Calculations with LDA, carried out in SIESTA 5.4.2, give the elastic constant C33 and mean nearest-neighbour distance of the 17 crystals of two elements listed below.

| crystal | C33 (GPa) | mean nearest-neighbour distance (Å) |
|---|---|---|
| BP (P-6m2) | 29 | 1.851 |
| MgBr2 (R-3m) | 30 | 2.652 |
| PtS2 (P6_3mc) | 48 | 2.380 |
| MgTe (wurtzite) | 60 | 2.774 |
| CdO (wurtzite) | 95 | 2.165 |
| HgS (wurtzite) | 100 | 2.497 |
| CdS (wurtzite) | 114 | 2.486 |
| SnS (WC type) | 165 | 2.876 |
| AlAg (R-3m) | 228 | 2.746 |
| Zn3Pd (P-6m2) | 249 | 2.591 |
| VAl3 (I4/mmm) | 292 | 2.620 |
| TaAl3 (I4/mmm) | 305 | 2.681 |
| CoSn (P6/mmm) | 314 | 2.566 |
| ZrS (WC type) | 316 | 2.599 |
| SnO2 (P4_2/mnm) | 404 | 2.063 |
| CuO (P4_2/mmc) | 426 | 1.910 |
| Si3N4 (P6_3/m) | 551 | 1.727 |

Here, mean nearest-neighbour distance and elastic constant C33 vary without any clear connection between them. MgBr2 and TaAl3 have nearly the same mean nearest-neighbour distance, 2.652 Å and 2.681 Å, but clearly different elastic constant C33, 30 GPa and 305 GPa.